## Computed density, formation energy and volume per atom for a set of crystals of space group Pm

This section reports the density, formation energy and volume per atom of 12 crystals of space group Pm. The values were calculated with Quantum ESPRESSO, using PBE.

```
crystal,density (g/cm³),formation energy (eV/atom),volume per atom (Å³)
Sc2GaSbTe5Se,5.28,-0.737,31.43
Ga4In2Sb3As2P,5.18,-0.190,28.16
Al2Ga2Sb2AsP,4.34,-0.255,25.98
GaInAsN,5.91,0.003,19.20
CoPt3Si2Ge2,11.56,-0.509,15.18
BaSr3Zr4O12,5.52,-3.292,14.40
Ni3PdSi3Ge,6.84,-0.429,13.34
NiPtRu6Si4,10.21,-0.416,13.19
YAlGa2N4,4.96,-0.835,13.03
VNi3Si3Ge,6.16,-0.327,12.93
TaNb2CN2,9.57,-0.893,11.77
Si3Ge3N8,4.22,-0.547,11.64
```

Within this set, the density cannot be inferred from the volume per atom in any clear way. The density follows from the mean atomic mass and the volume per atom: the former, in u, is divided by the latter, in Å³, and the result is multiplied by 1.6605 to give g/cm³. The volume per atom hardly distinguishes NiPtRu6Si4 from YAlGa2N4, at 13.19 Å³ and 13.03 Å³, whereas their densities differ markedly, 10.21 g/cm³ against 4.96 g/cm³.